A table of minimum direct gap, volume per atom and formation energy for crystals that contain scandium

For this exercise we took 7 crystals that contain scandium and calculated their minimum direct gap, volume per atom and formation energy with PBE+D3(BJ), using VASP. The results are in the table. Note for beginners: the mean atomic mass was obtained from the chemical formula alone, not from the calculations.

```
crystal  structure  mean atomic mass (u)  minimum direct gap (eV)  volume per atom (Å³)  formation energy (eV/atom)
ScGaO3        P3m1                    33                     1.73                11.860                       −2.65
Sc2CO5        Imm2                    23                     2.17                11.595                       −2.50
ScH4NF4     I4/mcm                    14                     6.05                10.233                       −2.13
LiScBr4       Cmmm                    62                     2.07                26.598                       −1.85
ScAuBr4       C2/m                    94                     0.77                29.296                       −1.24
LaScTe3       P3m1                   113                     1.03                37.856                       −1.12
CaScH2N      P-6m2                    20                     0.61                18.014                       −0.51
```

Of all the crystals, LaScTe3 had the largest volume per atom (37.856 Å³), while ScH4NF4 had the smallest (10.233 Å³). When we sorted the crystals by volume per atom, the mean atomic mass mostly rose along with it: where the volume per atom was larger, the mean atomic mass was usually higher too. Not all crystals followed this. Compared with ScGaO3, CaScH2N had a larger volume per atom, 18.014 Å³ against 11.860 Å³, and still a lower mean atomic mass, 20 u against 33 u.